**Sheets that contain platinum: calculated band gap, electron affinity and ionisation energy**

Below are 8 sheets that contain platinum with their band gap, electron affinity and ionisation energy, as calculated using VASP 6.6.1 with LDA. The crystal structures had been relaxed with PBE+D3(BJ) before these calculations.

```json
[
  {"crystal": "PtSnS4", "form": "single layer", "band gap (eV)": 1.1, "electron affinity (eV)": 5.14, "ionisation energy (eV)": 6.243},
  {"crystal": "PtSnSe2S2", "form": "3 layers", "band gap (eV)": 0.3, "electron affinity (eV)": 5.20, "ionisation energy (eV)": 5.509},
  {"crystal": "PtSe2", "form": "single layer", "band gap (eV)": 1.3, "electron affinity (eV)": 4.62, "ionisation energy (eV)": 5.891},
  {"crystal": "Pt2SnSe6", "form": "2 layers", "band gap (eV)": 0.4, "electron affinity (eV)": 4.96, "ionisation energy (eV)": 5.347},
  {"crystal": "PtSnSe4", "form": "single layer", "band gap (eV)": 0.7, "electron affinity (eV)": 4.92, "ionisation energy (eV)": 5.635},
  {"crystal": "PdPtS4", "form": "single layer", "band gap (eV)": 1.1, "electron affinity (eV)": 5.41, "ionisation energy (eV)": 6.516},
  {"crystal": "PtS2", "form": "4 layers", "band gap (eV)": 0.3, "electron affinity (eV)": 5.16, "ionisation energy (eV)": 5.506},
  {"crystal": "Zr2PtSnS8", "form": "2 layers", "band gap (eV)": 1.0, "electron affinity (eV)": 5.54, "ionisation energy (eV)": 6.559}
]
```

As a general tendency, a larger band gap goes with a higher ionisation energy in this table. Against the tendency, PtSe2 shows a larger band gap than Zr2PtSnS8 (1.3 eV vs. 1.0 eV), while its ionisation energy is lower (5.891 eV vs. 6.559 eV).